**Crystals of space group Fm-3m that contain bromine: lattice parameter a and density**

Values of lattice parameter a and density were computed with PBEsol in Quantum ESPRESSO for 14 crystals of space group Fm-3m that contain bromine. They are listed below.

| crystal | a (Å) | density (g/cm³) |
|---|---|---|
| K3SbBr6 | 11.60 | 3.06 |
| Rb3SbBr6 | 11.87 | 3.41 |
| Na2YAgBr6 | 10.96 | 3.64 |
| Cs3SbBr6 | 12.16 | 3.69 |
| K2YAgBr6 | 11.01 | 3.75 |
| Cs2NaYBr6 | 11.22 | 4.03 |
| Cs2SeBrF6 | 9.60 | 4.04 |
| Rb2TeBr6 | 10.72 | 4.19 |
| Rb2SnBr6 | 10.63 | 4.26 |
| Na2TaBr6 | 10.18 | 4.45 |
| Rb2PdBr6 | 10.32 | 4.58 |
| Rb2TaBr6 | 10.44 | 4.85 |
| In6Br3N | 10.78 | 4.99 |
| Rb2PtBr6 | 10.37 | 5.04 |

For most crystals in the table, a higher density corresponds to a smaller lattice parameter a. One exception is In6Br3N. Its density is higher than that of Cs2SeBrF6 (4.99 g/cm³ against 4.04 g/cm³), but its lattice parameter a, 10.78 Å, is larger than that of Cs2SeBrF6, 9.60 Å. Of the crystals in the table, 3 contain antimony. Their mean density is 3.39 g/cm³, while that of the others is 4.35 g/cm³.